# Computed mean nearest-neighbour distance and surface energy of selected films that contain yttrium

Below are the mean nearest-neighbour distance and surface energy of 7 films that contain yttrium. All values were calculated with PBEsol in GPAW.

| crystal | crystal structure | film | mean nearest-neighbour distance (Å) | surface energy (J/m²) |
|---|---|---|---|---|
| YAgSi(10-10) | P-62m | 18.0 Å | 2.7316 | 1.68 |
| YInN2(001) | I4_1/amd | 9.3 Å | 2.2849 | 1.12 |
| Y3Au2(100) | P4/mbm | 12.1 Å | 2.9109 | 1.28 |
| YClO(100) | P4/nmm | 5.8 Å | 2.3813 | 0.93 |
| YAlGe(010) | Cmcm | 10.3 Å | 2.8068 | 1.42 |
| Y2SO2(11-20) | P-3m1 | 7.5 Å | 2.2722 | 1.28 |
| YP(001) | rock salt | 16.8 Å | 2.7722 | 0.85 |

The largest mean nearest-neighbour distance belongs to Y3Au2(100), at 2.9109 Å, while Y2SO2(11-20) has the smallest, at 2.2722 Å. No clear connection between the surface energy and the mean nearest-neighbour distance can be seen in this table.